# A table of crystals of two elements and their Fermi velocity, maximum zone-centre phonon frequency without LO shift and mean nearest-neighbour distance

We calculated the Fermi velocity, maximum zone-centre phonon frequency without LO shift and mean nearest-neighbour distance of 8 crystals of two elements. The method was LDA, and the program was Quantum ESPRESSO. The results fill the table below.

| crystal | structure | mean Fermi velocity (×10⁵ m/s) | max. phonon at Γ, no LO shift (cm⁻¹) | mean nearest-neighbour distance (Å) |
|---|---|---|---|---|
| YHg | CsCl type | 3.1 | 104.6 | 3.1389 |
| CdAg | Fd-3m | 15.1 | 151.0 | 2.8271 |
| TaPt | P4/mmm | 6.4 | 166.6 | 2.7694 |
| ZrCu | CsCl type | 3.1 | 162.5 | 2.7644 |
| Al2Cu | antifluorite | 11.5 | 294.4 | 2.4543 |
| NiPt2 | fluorite | 2.2 | 289.7 | 2.4354 |
| TaN | rock salt | 10.6 | 429.8 | 2.1683 |
| ScH2 | fluorite | 5.7 | 1230.5 | 2.0283 |

YHg has the largest mean nearest-neighbour distance in the table, at 3.1389 Å. ScH2 has the smallest, at 2.0283 Å. Crystals with a higher maximum zone-centre phonon frequency without LO shift mostly have a smaller mean nearest-neighbour distance. The rule is not strict, though. The tendency does not hold for TaPt and ZrCu. With 166.6 cm⁻¹ against 162.5 cm⁻¹, TaPt has the higher maximum zone-centre phonon frequency without LO shift, but with 2.7694 Å against 2.7644 Å, its mean nearest-neighbour distance is larger.